Results for niobium vacancies: density of states near the Fermi level and maximum shift of a host atom

This table holds calculated density of states near the Fermi level and maximum shift of a host atom for 12 niobium vacancies. The calculations used PBE and were run in Quantum ESPRESSO.

```json
[
  {"crystal": "NbN", "crystal structure": "WC type", "defect": "Nb vacancy, cell of 35 atoms", "DOS within 0.4 eV of the Fermi level (states/eV per atom)": 0.21, "max. shift of a host atom (Å)": 0.162},
  {"crystal": "TiTa2Nb2C5", "crystal structure": "Cm", "defect": "Nb vacancy (site 2 of 2), cell of 29 atoms", "DOS within 0.4 eV of the Fermi level (states/eV per atom)": 0.28, "max. shift of a host atom (Å)": 0.110},
  {"crystal": "TiNbCN", "crystal structure": "R3m", "defect": "Nb vacancy, cell of 27 atoms", "DOS within 0.4 eV of the Fermi level (states/eV per atom)": 0.30, "max. shift of a host atom (Å)": 0.140},
  {"crystal": "NbSi2", "crystal structure": "P6_222", "defect": "Nb vacancy, cell of 26 atoms", "DOS within 0.4 eV of the Fermi level (states/eV per atom)": 0.33, "max. shift of a host atom (Å)": 0.155},
  {"crystal": "Nb4CN3", "crystal structure": "Cm", "defect": "Nb vacancy (next to 3 C and 3 N), cell of 23 atoms", "DOS within 0.4 eV of the Fermi level (states/eV per atom)": 0.34, "max. shift of a host atom (Å)": 0.152},
  {"crystal": "Ti2NbCN2", "crystal structure": "P3m1", "defect": "Nb vacancy, cell of 23 atoms", "DOS within 0.4 eV of the Fermi level (states/eV per atom)": 0.34, "max. shift of a host atom (Å)": 0.109},
  {"crystal": "TiNb2Mo2N5", "crystal structure": "P3m1", "defect": "Nb vacancy (site 1 of 2), cell of 39 atoms", "DOS within 0.4 eV of the Fermi level (states/eV per atom)": 0.40, "max. shift of a host atom (Å)": 0.323},
  {"crystal": "Nb4AsP3", "crystal structure": "Cm", "defect": "Nb vacancy (site 2 of 4), cell of 23 atoms", "DOS within 0.4 eV of the Fermi level (states/eV per atom)": 0.52, "max. shift of a host atom (Å)": 0.110},
  {"crystal": "Nb2C", "crystal structure": "CdI2 type", "defect": "Nb vacancy, cell of 26 atoms", "DOS within 0.4 eV of the Fermi level (states/eV per atom)": 0.56, "max. shift of a host atom (Å)": 0.090},
  {"crystal": "Ti3NbSi4", "crystal structure": "Pmmm", "defect": "Nb vacancy, cell of 31 atoms", "DOS within 0.4 eV of the Fermi level (states/eV per atom)": 0.65, "max. shift of a host atom (Å)": 0.101},
  {"crystal": "Nb4CoP", "crystal structure": "P4/mcc", "defect": "Nb vacancy, cell of 23 atoms", "DOS within 0.4 eV of the Fermi level (states/eV per atom)": 0.93, "max. shift of a host atom (Å)": 0.167},
  {"crystal": "Ta7Nb", "crystal structure": "Im-3m", "defect": "Nb vacancy, cell of 31 atoms", "DOS within 0.4 eV of the Fermi level (states/eV per atom)": 1.24, "max. shift of a host atom (Å)": 0.149}
]
```

Across the table, the density of states near the Fermi level and the maximum shift of a host atom vary without a clear pattern between them. I split the table into the 5 crystals that contain nitrogen and the others. The mean density of states near the Fermi level is 0.32 states/eV per atom in the first group and 0.64 states/eV per atom in the second.